For 10 crystals of four elements we list here the band gaps, which were obtained from calculations with PW91, carried out in ABINIT. It should be said that the structures were not relaxed in these calculations but had been relaxed beforehand with PBEsol. The column of mean atomic masses is derived from the formulae and does not depend on the calculations.

```
crystal	structure	band gap (eV)	mean atomic mass (u)
KNa2ScF6	Fm-3m	5.266	24.40
V2AgHO6	R3	1.043	30.68
K2TaNbO6	Fm-3m	1.869	44.80
HfVN2F2	Pm	0.000	49.24
KLiTa2O6	R3	2.944	50.39
RbMgHBr2	Pmmm	4.116	54.12
HfTiV2Si4	Pm	0.000	55.07
MgAgHBr2	Pmmm	2.053	58.60
ZrHf3Si4S4	I4mm	0.000	72.27
ZrHfPb2O6	I4mm	2.241	78.01
```

A similar mean atomic mass does not imply a similar band gap, as RbMgHBr2 and HfTiV2Si4 show: their mean atomic masses of 54.12 u and 55.07 u nearly coincide, while their band gaps are 4.116 eV and 0.000 eV. The mean atomic mass and the band gap of these crystals do not appear to be related in any clear way.